The table below lists surface energy and mean nearest-neighbour distance for 14 films that contain lanthanum, calculated with PET-OMat-S in UPET 0.3.1.

| crystal | crystal structure | film | surface energy (J/m²) | mean nearest-neighbour distance (Å) |
|---|---|---|---|---|
| La2ZnAu(110) | P4/mmm | 8.0 Å | 0.683 | 3.17 |
| LaRu3SiSb(11-20) | P-6m2 | 8.6 Å | 1.413 | 2.60 |
| LaB6(110) | Pm-3m | 8.8 Å | 2.435 | 1.87 |
| LaS(001) | rock salt | 11.6 Å | 0.535 | 2.88 |
| LaFe2P2(101) | I4/mmm | 7.1 Å | 1.563 | 2.36 |
| La2O3(0001) | P-3m1 | 18.1 Å | 0.650 | 2.44 |
| LaMnSi2(001) | Cmcm | 4.0 Å | 1.302 | 2.55 |
| LaY(11-20) | R3m | 3.7 Å | 0.950 | 3.44 |
| LaAlO3(100) | I4/mcm | 5.4 Å | 1.020 | 1.96 |
| LaPd2Sb2(100) | P4/nmm | 4.6 Å | 0.595 | 2.73 |
| La2InNi2(101) | P4/mbm | 6.9 Å | 0.964 | 2.64 |
| SrLaBi(100) | I4/mmm | 9.8 Å | 0.496 | 3.38 |
| LaFeGe3(100) | I4mm | 4.3 Å | 0.979 | 2.58 |
| La3Sn(111) | Cu3Au type | 5.8 Å | 0.619 | 3.34 |

Surface energy ranges from 0.496 J/m² for SrLaBi(100) to 2.435 J/m² for LaB6(110). Mean nearest-neighbour distance and surface energy run against each other here: a larger mean nearest-neighbour distance mostly comes with a lower surface energy. The tendency breaks for LaY(11-20) and LaS(001). Although the mean nearest-neighbour distance of LaY(11-20) (3.44 Å) is larger than that of LaS(001) (2.88 Å), the surface energy of LaY(11-20) (0.950 J/m²) is higher than that of LaS(001) (0.535 J/m²).